# Crystals of three elements: elastic constant C44 and shear modulus

The table below lists the elastic constant C44 and shear modulus of 16 crystals of three elements, which we calculate with MACE-MPA-0 in MACE.

```
crystal    structure  C44 (GPa)  shear modulus (GPa)
TaCrC2          R-3m     161.57                  154
Hf3CN            R32      88.45                  104
NbAl5Ni2      I4/mmm     110.45                   93
Mg3ZnO4         R-3m      74.18                   91
MnCoSn2       P6/mmm      61.70                   66
Fe5Co2Ni3     P4/mmm      99.51                   58
AlCu2Ru        F-43m     107.87                   56
LiCuO2          R-3m      41.74                   49
In2CdO4       spinel      59.42                   44
LiInO2          R-3m      29.48                   43
Pd6SiGe2         P-6      71.78                   42
YTlO3            R32      33.70                   37
Al3Ni2Cu        P4mm     100.13                   35
MgCuO2          P3m1      24.92                   29
Si6SnC         P-42m      32.36                   26
AlGa2Sb3       I-4m2      35.10                   26
```

For the crystals that contain carbon, 3 in number, the mean shear modulus is 95 GPa, while the remaining crystals average 51 GPa. Where the shear modulus is higher, the elastic constant C44 is mostly higher too. Compared with Al3Ni2Cu, MnCoSn2 has a higher shear modulus, 66 GPa against 35 GPa, but an elastic constant C44 that is lower, 61.70 GPa against 100.13 GPa. Hf3CN and AlCu2Ru form a further exception: Hf3CN has the higher shear modulus (104 GPa against 56 GPa), yet its elastic constant C44 of 88.45 GPa is lower than the 107.87 GPa of AlCu2Ru.